Here you will find 10 crystals that contain zinc together with their density, mean nearest-neighbour distance and formation energy. Every value comes from a PBE+D3 calculation run in VASP 6.6.1.

```
crystal,structure,density (g/cm³),mean nearest-neighbour distance (Å),formation energy (eV/atom)
Zn2CuAu,Heusler,11.38,2.6465,-0.246
ZnCd2Hg2S5,Imm2,5.85,2.4842,-0.513
MgZn2CdO4,Amm2,4.98,2.0073,-1.621
Mg3ZnSe4,Cmmm,4.72,2.6928,-1.082
MgZn2O3,P3m1,4.63,1.9874,-1.884
Cu2ZnSnS4,I-42m,4.61,2.3176,-0.542
Cu2ZnSnS4,I-4,4.60,2.3190,-0.545
Cu2ZnSnS4,Pmn2_1,4.60,2.3143,-0.535
MgZnO2,Cmmm,4.00,1.9608,-2.067
Zn2PCl,P3m1,3.67,2.3422,-0.457
```

- On the whole, formation energy and mean nearest-neighbour distance rise together here: a higher formation energy usually comes with a larger mean nearest-neighbour distance.
- One exception is Cu2ZnSnS4 (Pmn2_1). Its formation energy is higher than that of Mg3ZnSe4 (-0.535 eV/atom against -1.082 eV/atom), yet its mean nearest-neighbour distance is smaller (2.3143 Å against 2.6928 Å).
- Among the crystals in the table, Mg3ZnSe4 has the largest mean nearest-neighbour distance at 2.6928 Å, and MgZnO2 has the smallest at 1.9608 Å.

The calculations do not tell us which of these crystals can be made, and a few of them have only been studied on paper.